## Films that contain oxygen: calculated minimum direct gap, surface energy and electron affinity

Calculations with SIESTA 5.4.2 at the LDA level supply the minimum direct gap, surface energy and electron affinity of the 15 films that contain oxygen assembled in the table.

| crystal | crystal structure | film | minimum direct gap (eV) | surface energy (J/m²) | electron affinity (eV) |
|---|---|---|---|---|---|
| K2PdO2(010) | Immm | 5.3 Å | 0.7 | 0.661 | 1.0 |
| CaSO4(001) | Cmcm | 3.5 Å | 5.7 | 0.615 | 1.7 |
| HfO2(100) | P4_2/nmc | 5.3 Å | 2.6 | 2.219 | 2.2 |
| MgO(110) | rock salt | 18.0 Å | 2.2 | 2.720 | 2.4 |
| Mg4CdO5(010) | Immm | 8.6 Å | 2.3 | 1.052 | 2.8 |
| MgZnO2(110) | P4/mmm | 8.5 Å | 3.0 | 1.232 | 3.0 |
| HfSO(001) | P2_13 | 5.6 Å | 2.6 | 1.639 | 3.4 |
| Bi2SeO2(101) | I4/mmm | 11.2 Å | 1.4 | 0.782 | 3.5 |
| LiNbO3(11-20) | R3c | 10.1 Å | 3.0 | 1.473 | 4.2 |
| SrW2O6(010) | C2/m | 13.2 Å | 1.4 | 1.373 | 4.7 |
| In2CO(11-20) | P-6m2 | 3.9 Å | 1.0 | 0.955 | 4.7 |
| GeO2(0001) | P3_121 | 9.4 Å | 2.7 | 1.259 | 5.5 |
| In2O3(0001) | R-3c | 7.3 Å | 1.7 | 1.366 | 5.6 |
| SnSiO4(100) | P-42_1m | 6.7 Å | 1.9 | 1.399 | 6.0 |
| SnO2(100) | rutile | 9.5 Å | 1.4 | 1.517 | 6.8 |

The electron affinity spans the range from 1.0 eV for K2PdO2(010) to 6.8 eV for SnO2(100). Across the table, the minimum direct gap and the electron affinity appear largely unrelated.